# Calculated Fermi velocity and Young's modulus of crystals of space group I4_1md

We report calculated Fermi velocity and Young's modulus for 6 crystals of space group I4_1md. Calculations used PBEsol in GPAW.

```
crystal  mean Fermi velocity (×10⁵ m/s)  Young's modulus (GPa)
VS                                 2.77                 294.36
MoAs                               3.44                 236.23
WAs                                4.11                 231.16
NbS                                4.70                 269.72
WP                                 4.81                 319.78
TaS                                5.24                 269.53
```

No correlation between Young's modulus and Fermi velocity can be identified from these values. WP has the highest Young's modulus in the table (319.78 GPa), and WAs has the lowest Young's modulus (231.16 GPa).